I calculated the transverse speed of sound and maximum zone-centre phonon frequency without LO shift of 11 crystals of three elements with PET-OMat-S, using UPET, and the values are collected below. The mean atomic mass is taken from the formula and is not an output of the calculations.

| crystal | structure | transverse speed of sound (km/s) | max. phonon at Γ, no LO shift (cm⁻¹) | mean atomic mass (u) |
|---|---|---|---|---|
| NiPtGe | Pmn2_1 | 1.42 | 297.6 | 109 |
| NiPdSi2 | P2_1 | 1.77 | 327.6 | 55 |
| TaAl2Ni | I4/mmm | 1.83 | 313.6 | 73 |
| CaRu4Sb12 | Im-3 | 2.26 | 209.7 | 112 |
| TmNiP | half-Heusler | 2.63 | 238.1 | 86 |
| NiRuSi | P-62m | 2.78 | 411.4 | 63 |
| TlMo3N | Pm-3m | 3.02 | 503.3 | 101 |
| HfTi2N | Cmmm | 3.16 | 615.8 | 72 |
| Co3RuSi8 | R-3m | 3.41 | 364.0 | 42 |
| CoNiB | Aem2 | 3.60 | 531.9 | 43 |
| Zr3CN2 | I4/mmm | 4.63 | 541.1 | 52 |

Most crystals with a higher transverse speed of sound also have a higher maximum zone-centre phonon frequency without LO shift. An exception to this tendency: TmNiP has a transverse speed of sound of 2.63 km/s, above the 1.77 km/s of NiPdSi2, but its maximum zone-centre phonon frequency without LO shift (238.1 cm⁻¹) is lower than that of NiPdSi2 (327.6 cm⁻¹). The highest maximum zone-centre phonon frequency without LO shift I found is that of HfTi2N (615.8 cm⁻¹). The lowest maximum zone-centre phonon frequency without LO shift is that of CaRu4Sb12 (209.7 cm⁻¹).